Calculated substitution energy and distance to the site's neighbours of point defects in crystals that contain oxygen

For 10 point defects in crystals that contain oxygen, the substitution energy and distance to the site's neighbours were calculated with SOGGA in VASP. The results follow.

\begin{tabular}{lrrrr}
\hline
crystal & crystal structure & defect & substitution energy (eV) & mean distance to neighbours (Å) \\
\hline
MgO2 & Pa-3 & Br-doped, cell of 48 atoms & 3.6 & 2.1857 \\
CaV2O6 & C2/m & S-doped, cell of 54 atoms & 2.8 & 2.0588 \\
Zn4GeSnO8 & F-43m & Al-doped, cell of 28 atoms & -3.0 & 1.9439 \\
Ba2Nb5O9 & P4/mmm & Ca-doped, cell of 32 atoms & 1.0 & 2.8673 \\
MgMoO4 & P2/c & V-doped, cell of 24 atoms & 1.2 & 1.7853 \\
GeO2 & P4\_2/mnm & Au-doped, cell of 24 atoms & 6.7 & 2.0195 \\
Bi2SeO2 & I4/mmm & Au-doped, cell of 25 atoms & 2.9 & 2.5449 \\
HfSiO4 & I4\_1/amd & Pd-doped, cell of 48 atoms & 12.7 & 2.2220 \\
CuScO2 & P6\_3/mmc & Y-doped, cell of 32 atoms & 0.3 & 2.2176 \\
RuO2 & P4\_2/mnm & Zr-doped, cell of 24 atoms & -5.8 & 2.0688 \\
\hline
\end{tabular}

The substitution energy ranges from -5.8 eV for Zr-doped RuO2 to 12.7 eV for Pd-doped HfSiO4. No clear relation between distance to the site's neighbours and substitution energy is apparent in this table. With almost equal distances to the site's neighbours, 2.1857 Å for Br-doped MgO2 and 2.2220 Å for Pd-doped HfSiO4, the two crystals still differ markedly in substitution energy: 3.6 eV against 12.7 eV.

The defects carry no charge. Atoms removed or added are exchanged with the pure elements.